We calculated the band gaps of 10 crystals of space group P3m1 that contain oxygen. The method was PBE, and the runs were done in the unnamed plane-wave code. The mean atomic mass is given by the composition. The calculations do not produce it.

```
crystal    band gap (eV)  mean atomic mass (u)
HfSi3O8              4.5                 32.56
LuAg3O3              0.0                 78.08
ZnBe2O3              2.5                 21.90
MgGa2O2              0.5                 39.15
Be3Cd2O3             0.0                 37.48
ZnCd2O3              0.0                 56.37
MgZnO2               1.7                 30.42
Zn2BeO3              1.5                 31.29
Zn5O3                0.0                 46.86
Zn15BeO16            0.9                 38.93
```

The band gap and the mean atomic mass tend to go opposite ways. A larger band gap usually comes with a lower mean atomic mass. There can be exceptions. HfSi3O8 and MgZnO2 break the pattern. The band gap of HfSi3O8 is larger: 4.5 eV against 1.7 eV. But its mean atomic mass is higher: 32.56 u against 30.42 u.